### Calculated density and mean nearest-neighbour distance: crystals of four elements

The table below collects the density and mean nearest-neighbour distance for 12 crystals of four elements, computed with PBEsol in VASP. Keep in mind that the mean atomic mass is not an output of the calculations, because the formula fixes it.

```
crystal,mean atomic mass (u),density (g/cm³),mean nearest-neighbour distance (Å)
MgZn3Hg2O6 (C2),60,7.3,2.0219
CoRuSi2Sb2 (R3m),77,7.4,2.5227
Ti2TaVSe8 (Cmm2),80,6.1,2.4602
Ga2In2Sb3As (Pmm2),101,5.6,2.6226
TiNbPtRu (P4mm),109,11.9,2.6401
Cu4GeSnTe6 (Cm),101,6.2,2.5635
AlGa2PN2 (I-4m2),38,4.6,2.0170
Sc3AlInN5 (Imm2),35,5.3,2.1635
NaLiCu2Se2 (Immm),52,3.5,2.3986
Zr2GePbO6 (P4/mmm),56,6.6,2.2200
ZnBe3SO3 (Pm),22,3.6,1.7220
In8Te3SeS4 (Cmm2),94,5.8,2.7626
```

Broadly, crystals with a larger mean nearest-neighbour distance also have a higher mean atomic mass, though not every pair follows this. Not every pair fits. With 2.3986 Å, NaLiCu2Se2 has a larger mean nearest-neighbour distance than MgZn3Hg2O6 (2.0219 Å), and still its mean atomic mass of 52 u is lower than that of MgZn3Hg2O6, 60 u. If we look down the mean nearest-neighbour distance column, In8Te3SeS4 has the largest mean nearest-neighbour distance, 2.7626 Å, while ZnBe3SO3 has the smallest mean nearest-neighbour distance, 1.7220 Å.